### Computed maximum zone-centre phonon frequency without LO shift, mean nearest-neighbour distance, density and minimum optical phonon frequency for crystals of space group Pmmm

For 7 crystals of space group Pmmm, we calculated maximum zone-centre phonon frequency without LO shift, mean nearest-neighbour distance, density and minimum optical phonon frequency with PBE in VASP 6.6.1. The results are in the table.

```
crystal    max. phonon at Γ, no LO shift (cm⁻¹)  mean nearest-neighbour distance (Å)  density (g/cm³)  min. optical phonon at Γ (cm⁻¹)
Cs3NaH4                                  765.14                               2.9200            3.076                             -338
KNaNbVO6                                 811.91                               2.0843            4.222                             -568
KNaNbSbO6                                827.46                               2.1567            4.868                             -139
Ti2SiGe                                  355.80                               2.6342            5.277                               81
Fe2CoAu                                  257.27                               2.4803           11.505                              110
AgIrRu2                                  198.59                               2.6348           13.965                              108
CuPt3                                    190.64                               2.7102           18.140                               65
```

In most cases, the crystal with the higher maximum zone-centre phonon frequency without LO shift has the lower density. Not all crystals follow this. KNaNbSbO6 has a higher maximum zone-centre phonon frequency without LO shift than Cs3NaH4, 827.46 cm⁻¹ against 765.14 cm⁻¹. Its density, 4.868 g/cm³, is still higher than the 3.076 g/cm³ of Cs3NaH4.

The 3 crystals that contain sodium have a mean density of 4.055 g/cm³. For the others, the mean is 12.222 g/cm³. Of all crystals here, CuPt3 has the highest density (18.140 g/cm³) and Cs3NaH4 the lowest density (3.076 g/cm³).

In the table, a negative frequency stands for an imaginary one. An imaginary frequency means that the structure is not stable in this form.